# Calculated substitution energy, change in volume per atom and distance to the site's neighbours of arsenic-doped crystals

Listed below are the substitution energy, change in volume per atom and distance to the site's neighbours of 14 arsenic-doped crystals, as calculated with PBE using VASP.

| crystal | crystal structure | defect | substitution energy (eV) | change in volume (%) | mean distance to neighbours (Å) |
|---|---|---|---|---|---|
| LiPd3 | Cu3Au type | As-doped, cell of 32 atoms | 0.13 | 0.749 | 2.759 |
| AuSb2 | Pa-3 | As-doped, cell of 24 atoms | 0.20 | -1.240 | 2.718 |
| Sn3TeSe2 | P-3m1 | As-doped, cell of 24 atoms | 0.63 | -1.526 | 2.986 |
| AlAgSeS | R3m | As-doped, +3% biaxial strain in the (0001) plane, cell of 28 atoms | 0.75 | 0.168 | 2.555 |
| CoSi2 | fluorite | As-doped, cell of 24 atoms | 0.78 | 1.060 | 2.337 |
| Ni3Pd3Si2Ge | P-6 | As-doped, cell of 27 atoms | 0.84 | 1.038 | 2.543 |
| CuBiSeO | P4/nmm | As-doped, cell of 32 atoms | 0.95 | 0.407 | 2.460 |
| NiMoP | P-62m | As-doped, cell of 27 atoms | 1.22 | 1.172 | 2.307 |
| MgZn2HgS4 | P3m1 | As-doped, cell of 32 atoms | 1.44 | 0.551 | 2.529 |
| CdHgS2 | P3m1 | As-doped, cell of 36 atoms | 1.50 | 0.585 | 2.595 |
| Sn2SeS3 | R-3m | As-doped, cell of 24 atoms | 1.64 | 0.765 | 2.745 |
| Li3LaSeC | P3m1 | As-doped, cell of 24 atoms | 1.84 | 0.167 | 2.613 |
| TiSiC2 | P6_3mc | As-doped, cell of 32 atoms | 2.45 | 4.183 | 2.337 |
| InAlN2 | Cm | As-doped, cell of 32 atoms | 2.63 | 4.597 | 2.405 |

Of the crystals listed, As-doped Sn3TeSe2 has the largest distance to the site's neighbours (2.986 Å) and As-doped NiMoP the smallest distance to the site's neighbours (2.307 Å). In general, a larger distance to the site's neighbours is accompanied by a smaller change in volume per atom.

Counter to this tendency, the change in volume per atom of As-doped LiPd3 (0.749 %) is larger than that of As-doped AlAgSeS (0.168 %), even though the distance to the site's neighbours of As-doped LiPd3 is larger (2.759 Å vs 2.555 Å). A further exception is found for As-doped Sn2SeS3 and As-doped CuBiSeO: As-doped Sn2SeS3 has the larger distance to the site's neighbours of the two (2.745 Å against 2.460 Å), yet its change in volume per atom (0.765 %) is larger than that of As-doped CuBiSeO (0.407 %). Defect energies are reported for neutral defects, with atoms exchanged with the pure elements.